## Computed surface energy and electron affinity across films with (100) faces

Here are 12 films with (100) faces, with their surface energy and electron affinity as calculated with PBEsol using VASP.

```
crystal,crystal structure,film,surface energy (J/m²),electron affinity (eV)
Ga3In2Sb5(100),Imm2,6.7 Å,0.53,4.559
Sc5AlN6(100),C2/m,6.6 Å,1.22,2.947
Al2InP3(100),Imm2,7.9 Å,0.86,4.260
MgGeN2(100),Pna2_1,8.3 Å,1.74,3.537
OsSnS(100),Pmn2_1,7.6 Å,1.54,4.368
In3SbP2(100),Imm2,8.6 Å,0.54,3.898
Al2In2S5O(100),C2,18.1 Å,0.54,4.799
Sr2Ca2SiGe(100),Pmn2_1,7.4 Å,0.82,2.994
Ca2SnO4(100),Pbam,8.6 Å,1.63,3.893
CdCu2GeSe4(100),I-42m,5.7 Å,0.66,4.461
Cd3Br4F2(100),I4/mmm,4.0 Å,0.21,4.724
LiMnPO4(100),I-4,7.2 Å,0.63,4.050
```

Where the surface energy is higher, the electron affinity is mostly smaller. Not every pair fits. With a surface energy of 1.54 J/m², OsSnS(100) is ahead of In3SbP2(100) at 0.54 J/m², but its electron affinity of 4.368 eV is larger than the 3.898 eV of In3SbP2(100).